Using VASP with rSCAN, band gaps were computed for 8 crystals that contain oxygen, and these values make up the table below. The crystal structures used here had previously been relaxed with PBE. Only the mean atomic mass was obtained without calculation, simply from the formula.

```json
[
  {"crystal": "HfNbO4", "structure": "Pc", "mean atomic mass (u)": 55.9, "band gap (eV)": 0.0},
  {"crystal": "IrMoO4", "structure": "Cmmm", "mean atomic mass (u)": 58.7, "band gap (eV)": 0.0},
  {"crystal": "WO3", "structure": "P4/nmm", "mean atomic mass (u)": 58.0, "band gap (eV)": 0.9},
  {"crystal": "WMoTeO9", "structure": "Amm2", "mean atomic mass (u)": 45.9, "band gap (eV)": 1.4},
  {"crystal": "HfGe2SnO8", "structure": "I-4", "mean atomic mass (u)": 47.5, "band gap (eV)": 2.7},
  {"crystal": "Sr2ZrTiO6", "structure": "P4/mmm", "mean atomic mass (u)": 41.0, "band gap (eV)": 2.7},
  {"crystal": "Sr2ZrHfO6", "structure": "I4/m", "mean atomic mass (u)": 54.1, "band gap (eV)": 4.3},
  {"crystal": "HfSiGeO6", "structure": "P2", "mean atomic mass (u)": 41.7, "band gap (eV)": 4.9}
]
```

Similar mean atomic mass does not guarantee similar band gap, as Sr2ZrTiO6 (41.0 u, 2.7 eV) and HfSiGeO6 (41.7 u, 4.9 eV) show. Mean atomic mass and band gap tend to move in opposite directions here, a higher mean atomic mass mostly coming with a smaller band gap.

Against the tendency, Sr2ZrHfO6 combines a higher mean atomic mass than WMoTeO9 (54.1 u against 45.9 u) with a band gap that is larger (4.3 eV against 1.4 eV). If only the 4 crystals that contain hafnium are taken, the mean band gap is 3.0 eV. Without them it is 1.2 eV.